## Computed Young's modulus, band gap and volume per atom of selected crystals that contain oxygen

This table contains 11 crystals that contain oxygen together with their Young's modulus, band gap and volume per atom, each calculated with r2SCAN as implemented in VASP.

| crystal | Young's modulus (GPa) | band gap (eV) | volume per atom (Å³) |
|---|---|---|---|
| SnO (rock salt) | 69.72 | 0.000 | 16.178 |
| SnSO (Imma) | 103.75 | 1.302 | 18.583 |
| Ba2AgSbO6 (I4/m) | 116.50 | 0.965 | 14.590 |
| ScInO3 (cubic perovskite) | 124.23 | 0.000 | 13.012 |
| Y2O3 (P-3m1) | 140.77 | 4.686 | 13.541 |
| MgBi2O6 (P-42_1m) | 150.74 | 0.000 | 13.106 |
| CeO (rock salt) | 215.50 | 0.000 | 15.287 |
| Ca2NbAlO6 (Fm-3m) | 284.72 | 3.475 | 11.276 |
| SnSiO4 (Pmmm) | 321.07 | 2.586 | 10.080 |
| CdSiO3 (R-3c) | 332.12 | 3.269 | 9.223 |
| IrO2 (Pa-3) | 396.97 | 0.000 | 9.816 |

Of the crystals in the table, IrO2 has the highest Young's modulus (396.97 GPa) and SnO the lowest Young's modulus (69.72 GPa). With some exceptions, the crystals with a higher Young's modulus are those with a smaller volume per atom. Although the Young's modulus of CeO (215.50 GPa) is higher than that of ScInO3 (124.23 GPa), the volume per atom of CeO (15.287 Å³) is larger than that of ScInO3 (13.012 Å³).